# Table of minimum direct gap, mean nearest-neighbour distance and density for crystals that contain beryllium

This file holds minimum direct gap, mean nearest-neighbour distance and density for 8 crystals that contain beryllium. The values come from revTPSS calculations run in VASP 6.6.1. The mean atomic mass is not a calculated result. It follows from the formula.

```json
[
  {"crystal": "BeTe", "structure": "zinc blende", "mean atomic mass (u)": 68.31, "minimum direct gap (eV)": 3.84, "mean nearest-neighbour distance (Å)": 2.4451, "density (g/cm³)": 5.040},
  {"crystal": "BeBi3PS4", "structure": "P-43m", "mean atomic mass (u)": 88.35, "minimum direct gap (eV)": 0.84, "mean nearest-neighbour distance (Å)": 2.4176, "density (g/cm³)": 6.002},
  {"crystal": "BeSnAs2", "structure": "R3m", "mean atomic mass (u)": 69.39, "minimum direct gap (eV)": 0.30, "mean nearest-neighbour distance (Å)": 2.3912, "density (g/cm³)": 5.156},
  {"crystal": "Be4Te3Se", "structure": "P-43m", "mean atomic mass (u)": 62.23, "minimum direct gap (eV)": 2.00, "mean nearest-neighbour distance (Å)": 2.3443, "density (g/cm³)": 4.888},
  {"crystal": "BeSe", "structure": "zinc blende", "mean atomic mass (u)": 43.99, "minimum direct gap (eV)": 4.58, "mean nearest-neighbour distance (Å)": 2.2369, "density (g/cm³)": 4.239},
  {"crystal": "BeSe", "structure": "wurtzite", "mean atomic mass (u)": 43.99, "minimum direct gap (eV)": 4.25, "mean nearest-neighbour distance (Å)": 2.2354, "density (g/cm³)": 4.235},
  {"crystal": "BeSe", "structure": "P4_2/mnm", "mean atomic mass (u)": 43.99, "minimum direct gap (eV)": 3.55, "mean nearest-neighbour distance (Å)": 2.2180, "density (g/cm³)": 4.042},
  {"crystal": "BeS", "structure": "zinc blende", "mean atomic mass (u)": 20.54, "minimum direct gap (eV)": 5.78, "mean nearest-neighbour distance (Å)": 2.1111, "density (g/cm³)": 2.354}
]
```

Crystals with a larger minimum direct gap mostly have a lower mean atomic mass. There are exceptions. BeTe is an exception. Its minimum direct gap is larger than that of Be4Te3Se (3.84 eV against 2.00 eV). Yet its mean atomic mass is higher: 68.31 u against 62.23 u. BeS has the largest minimum direct gap in the table, 5.78 eV. BeSnAs2 has the smallest minimum direct gap, 0.30 eV. The minimum direct gap decreases step by step down the group: BeS 5.78 eV, BeSe (zinc blende) 4.58 eV, BeTe 3.84 eV.